Listed below are 13 films with (010) faces, each with its band gap, electron affinity and ionisation energy as calculated with PW91 in SIESTA. Prior to the calculations, PBE was used to relax the crystal structures.

```
crystal	crystal structure	film	band gap (eV)	electron affinity (eV)	ionisation energy (eV)
GeSnO4(010)	Cmmm	10.0 Å	0.75	6.4	7.1
Sc2Se3(010)	Pnma	3.8 Å	2.14	4.1	6.2
GeSe2(010)	Fdd2	10.1 Å	1.03	4.7	5.8
Ta2O5(010)	Pmmn	13.1 Å	0.94	4.4	5.4
CoP2(010)	P2_1/c	5.5 Å	0.37	4.8	5.2
HfVO4(010)	Pc	4.9 Å	0.27	4.9	5.2
Al3Ga2Sb3As2(010)	Cm	4.3 Å	1.56	3.5	5.1
AlGa2As3(010)	Imm2	12.2 Å	1.04	4.0	5.0
Si3Ge4Sn2C(010)	Cm	3.9 Å	0.68	4.2	4.8
Ge2SnTe2Se(010)	Cm	8.5 Å	0.80	3.9	4.7
Si4GeSn(010)	Imm2	8.1 Å, H-capped	0.92	3.6	4.5
YScInN3(010)	Imm2	7.1 Å	1.19	2.6	3.8
Ba6SiGeI4(010)	Fdd2	3.6 Å	0.91	1.0	1.9
```

- Across the table, the electron affinity is largest for GeSnO4(010) (6.4 eV) and smallest for Ba6SiGeI4(010) (1.0 eV).
- In general, a larger electron affinity goes together with a higher ionisation energy, though not in every case.
- One exception is CoP2(010): its electron affinity is larger than that of Sc2Se3(010) (4.8 eV against 4.1 eV), yet its ionisation energy, 5.2 eV, is lower than that of Sc2Se3(010), 6.2 eV.